# Calculated Debye temperature and longitudinal speed of sound of crystals of two elements

The table lists the Debye temperature and longitudinal speed of sound of 11 crystals of two elements, calculated with PET-OMat-S in UPET.

| crystal | structure | elastic Debye temperature (K) | longitudinal speed of sound (km/s) |
|---|---|---|---|
| Ta7Ni6 | R-3m | 340.1 | 4.733 |
| ThZn2 | P6/mmm | 234.5 | 3.603 |
| GaSb | zinc blende | 253.7 | 4.028 |
| MgS | rock salt | 556.7 | 7.296 |
| Fe2Pd | Fmmm | 212.6 | 4.404 |
| Nb3Ir | Pm-3n | 396.9 | 5.645 |
| GeC | zinc blende | 706.2 | 7.817 |
| NiN | zinc blende | 274.6 | 6.219 |
| SrCa | Pmma | 147.7 | 3.119 |
| CaPt2 | cubic Laves | 256.1 | 3.965 |
| Cu3Ru | C2/m | 361.3 | 5.098 |

Of all entries, GeC has the highest longitudinal speed of sound, at 7.817 km/s. SrCa has the lowest, at 3.119 km/s. Crystals with a higher Debye temperature tend to have a higher longitudinal speed of sound as well. The trend does not hold for CaPt2 against Fe2Pd. Although CaPt2 has a higher Debye temperature, 256.1 K compared with 212.6 K, its longitudinal speed of sound of 3.965 km/s is lower than the 4.404 km/s of Fe2Pd. Cu3Ru and NiN form a further exception. Although Cu3Ru has a higher Debye temperature (361.3 K, compared with 274.6 K for NiN), its longitudinal speed of sound is lower: 5.098 km/s, compared with 6.219 km/s.